A table of defect formation energy and maximum gap near the Fermi level for aluminium vacancies

Each row of the table below is one of 9 aluminium vacancies. The columns give the defect formation energy and maximum gap near the Fermi level, which we calculated with PBEsol in ABINIT.

```json
[
  {"crystal": "Al3GaO6", "crystal structure": "Cm", "defect": "Al vacancy (site 3 of 3), cell of 29 atoms", "defect formation energy (eV)": 12.803, "max. gap near the Fermi level (eV)": 3.88},
  {"crystal": "Al2GaInO6", "crystal structure": "Cm", "defect": "Al vacancy (6-fold site), cell of 29 atoms", "defect formation energy (eV)": 12.388, "max. gap near the Fermi level (eV)": 2.55},
  {"crystal": "LuAl3O6", "crystal structure": "R3", "defect": "Al vacancy (site 2 of 3), cell of 39 atoms", "defect formation energy (eV)": 11.195, "max. gap near the Fermi level (eV)": 4.97},
  {"crystal": "Al2O3", "crystal structure": "C2/m", "defect": "Al vacancy (6-fold site), cell of 29 atoms", "defect formation energy (eV)": 5.088, "max. gap near the Fermi level (eV)": 4.65},
  {"crystal": "GaAlP2", "crystal structure": "P3m1", "defect": "Al vacancy (site 1 of 3), cell of 35 atoms", "defect formation energy (eV)": 4.811, "max. gap near the Fermi level (eV)": 0.87},
  {"crystal": "Al2Ga3P5", "crystal structure": "R3m", "defect": "Al vacancy (site 2 of 2), cell of 29 atoms", "defect formation energy (eV)": 4.775, "max. gap near the Fermi level (eV)": 1.22},
  {"crystal": "Al6GaAs6P", "crystal structure": "Cm", "defect": "Al vacancy (site 2 of 6), cell of 27 atoms", "defect formation energy (eV)": 4.145, "max. gap near the Fermi level (eV)": 1.07},
  {"crystal": "Al4SbAs2P", "crystal structure": "Pm", "defect": "Al vacancy (next to 3 As and 1 Sb), cell of 31 atoms", "defect formation energy (eV)": 2.791, "max. gap near the Fermi level (eV)": 0.36},
  {"crystal": "GaAlSb2", "crystal structure": "Pm", "defect": "Al vacancy (site 1 of 3), cell of 23 atoms", "defect formation energy (eV)": 2.108, "max. gap near the Fermi level (eV)": 0.26}
]
```

Next we compared the maximum gap near the Fermi level with the defect formation energy. Crystals with a larger maximum gap near the Fermi level mostly had a higher defect formation energy as well, though not in every case. The trend breaks for the Al vacancy in LuAl3O6 and the Al vacancy in Al3GaO6. Although the maximum gap near the Fermi level of the Al vacancy in LuAl3O6 is larger (4.97 eV, compared with 3.88 eV for the Al vacancy in Al3GaO6), the defect formation energy of the Al vacancy in LuAl3O6 is lower (11.195 eV, compared with 12.803 eV). Likewise, the Al vacancy in Al2O3 had a larger maximum gap near the Fermi level than the Al vacancy in Al2GaInO6 (4.65 eV versus 2.55 eV). Its defect formation energy, however, was lower: we obtained 5.088 eV for the Al vacancy in Al2O3 and 12.388 eV for the Al vacancy in Al2GaInO6. The highest defect formation energy in the table belonged to the Al vacancy in Al3GaO6, with 12.803 eV, and the lowest to the Al vacancy in GaAlSb2, with 2.108 eV.